All of the numbers in the following table come from calculations with r2SCAN, run in VASP. They give the minimum direct gap, mean nearest-neighbour distance, surface energy and electron affinity of 15 films that contain carbon.

| crystal | crystal structure | film | minimum direct gap (eV) | mean nearest-neighbour distance (Å) | surface energy (J/m²) | electron affinity (eV) |
|---|---|---|---|---|---|---|
| HfSiC2(11-20) | R3m | 5.0 Å | 0.2 | 1.921 | 1.9 | 3.55 |
| TaC(110) | zinc blende | 6.8 Å | 0.3 | 2.027 | 2.3 | 4.04 |
| GePb2C(11-20) | R3m | 4.0 Å | 0.6 | 2.338 | 0.5 | 3.97 |
| Mg2C(110) | antifluorite | 11.5 Å | 0.8 | 2.286 | 1.5 | 3.28 |
| CdSiTeC(11-20) | R3m | 7.8 Å | 0.9 | 2.067 | 0.5 | 4.32 |
| SiC(100) | C2/m | 19.9 Å | 1.0 | 1.740 | 1.4 | 3.47 |
| Rb2PtC2(11-20) | P-3m1 | 5.5 Å | 1.2 | 2.070 | 0.3 | 0.34 |
| Cs2PtC2(11-20) | P-3m1 | 11.5 Å | 1.2 | 2.154 | 0.3 | 0.75 |
| TiSi3C4(11-20) | P3m1 | 6.3 Å | 1.3 | 1.830 | 2.4 | 3.71 |
| Ag2CO3(001) | P2_1/m | 9.8 Å | 1.6 | 1.573 | 0.5 | 4.98 |
| K4HfCS6(010) | Imm2 | 17.0 Å | 2.0 | 2.376 | 0.3 | 2.82 |
| SrC2(110) | I4/mmm | 11.6 Å | 2.4 | 1.764 | 0.4 | 2.79 |
| Li2CN2(100) | I4/mmm | 3.7 Å | 4.1 | 1.527 | 0.4 | 1.03 |
| CsCSN(100) | Pnma | 12.3 Å | 4.9 | 1.791 | 0.1 | 0.92 |
| CO2(100) | P4_12_12 | 4.0 Å | 5.4 | 1.243 | -0.7 | 3.04 |

There is a clear inverse trend between the surface energy and the minimum direct gap. On the whole, the crystals with a higher surface energy show a smaller minimum direct gap. The comparison of TiSi3C4(11-20) with GePb2C(11-20) goes against the trend. Although TiSi3C4(11-20) has the higher surface energy of the two, 2.4 J/m² rather than 0.5 J/m², its minimum direct gap is larger: 1.3 eV against 0.6 eV. If we separate the crystals that contain silicon from the others, we find a mean surface energy of 1.5 J/m² for these 4 and 0.5 J/m² for the remaining ones. If we sort the table by surface energy, TiSi3C4(11-20) comes out on top with 2.4 J/m², and CO2(100) sits at the bottom with -0.7 J/m².